Point defects in crystals that contain nickel: change in volume per atom and distance to the site's neighbours

For 15 point defects in crystals that contain nickel we computed the change in volume per atom and distance to the site's neighbours at the PET-OMAD-S level in UPET 0.3.1. The results are given in the following table.

```
crystal       crystal structure                      defect  change in volume (%)  mean distance to neighbours (Å)
LuNi2B2C                 I4/mmm   O-doped, cell of 30 atoms                 0.982                           1.3160
Al2Ni                 CdI2 type  Ge-doped, cell of 27 atoms                 0.217                           2.4508
Ni3Pd2Pt3Si4                 Pm  Ge-doped, cell of 24 atoms                 1.049                           2.4582
LaNiBN                   P4/nmm                       25% F                 3.052                           2.4940
NiIr2RuSi8                 Cmmm  Zn-doped, cell of 24 atoms                 0.577                           2.4952
TaNi2                    I4/mmm                      20% Ti                −1.052                           2.5565
Hf2NiPtGe2                  R3m  Al-doped, cell of 24 atoms                 0.308                           2.5678
NiSi                      P2_13                    6.25% In                 2.504                           2.5733
Al2NiCu                  P4/mmm                      25% Pt                 3.073                           2.5835
Zn6Ni5Au                   Pmmm  Al-doped, cell of 24 atoms                 1.901                           2.6011
CoNiSi4                    R-3m  In-doped, cell of 24 atoms                 3.393                           2.6094
Al3Ni2                     R-3m                    12.5% Cu                 0.693                           2.6182
LaNi2SiSn                  I4mm  In-doped, cell of 25 atoms                 2.654                           2.6865
TiNiSi2                  Pmn2_1                    12.5% Hf                 1.253                           2.7528
In3Ni5AgAu7                Amm2  As-doped, cell of 32 atoms                −0.241                           2.8418
```

We see no clear link between the change in volume per atom and the distance to the site's neighbours for these crystals. For the distance to the site's neighbours, the range runs from 1.3160 Å for O-doped LuNi2B2C up to 2.8418 Å for As-doped In3Ni5AgAu7.